For 14 crystals that contain copper, density and maximum atomic spin moment were calculated with r2SCAN using GPAW 26.7.0. The results are given below.

| crystal | structure | density (g/cm³) | max. spin moment of an atom (μB) |
|---|---|---|---|
| Cu2SiO4 | I-42m | 4.52 | 0.69 |
| CuSnO3 | R-3 | 6.79 | 0.67 |
| Fe8Ni3Cu | P-3m1 | 8.09 | 2.92 |
| AlCuRu | Imma | 8.16 | 1.04 |
| CeZnCu | Imm2 | 7.71 | 0.56 |
| CuH4Cl2O2 | C2/m | 2.54 | 0.68 |
| CuF | I4/mmm | 5.86 | 0.07 |
| Cu2Ru | antifluorite | 8.17 | 1.63 |
| Ta2CuO6 | P4_2/mnm | 8.42 | 0.71 |
| CrCuS2 | R3m | 4.55 | 2.82 |
| Ta2CuO6 | Cmmm | 8.35 | 0.69 |
| CoCu2PbSe4 | I-42m | 6.29 | 2.19 |
| VCuBr2F | P2/m | 4.72 | 2.56 |
| VCuCl2F | P2/m | 3.78 | 2.56 |

- Of all entries, Fe8Ni3Cu shows the largest maximum atomic spin moment (2.92 μB) and CuF the smallest (0.07 μB).
- In this table, density and maximum atomic spin moment appear unrelated.
- Fe8Ni3Cu and Cu2Ru are nearly matched in density, at 8.09 g/cm³ and 8.17 g/cm³. Their maximum atomic spin moment values, 2.92 μB and 1.63 μB, are not.